The table lists the mean nearest-neighbour distance and band gap of 13 crystals of space group P4_2/mnm. All values were calculated with r2SCAN+D3(BJ)-ATM in the unnamed plane-wave code.

| crystal | mean nearest-neighbour distance (Å) | band gap (eV) |
|---|---|---|
| CuO | 1.8967 | 0.00 |
| VO2 | 1.9074 | 0.00 |
| CdO | 2.1567 | 0.18 |
| ZnO | 1.9340 | 1.22 |
| CdSe | 2.6178 | 1.24 |
| SnO2 | 2.0545 | 1.82 |
| ZnSe | 2.4183 | 2.06 |
| O | 1.2055 | 2.12 |
| TiO2 | 1.9457 | 2.23 |
| MgO | 1.9452 | 4.20 |
| HfO2 | 2.0837 | 4.55 |
| Li2TiF6 | 1.8977 | 5.11 |
| SiO2 | 1.7577 | 6.62 |

Of all the crystals, CdSe has the largest mean nearest-neighbour distance. It is 2.6178 Å. At the other end stands O, with 1.2055 Å. The band gap and the mean nearest-neighbour distance show no clear relation in this table. The band gap of ZnO is 1.22 eV, close to the 1.24 eV of CdSe. The mean nearest-neighbour distance, however, is 1.9340 Å for ZnO and 2.6178 Å for CdSe.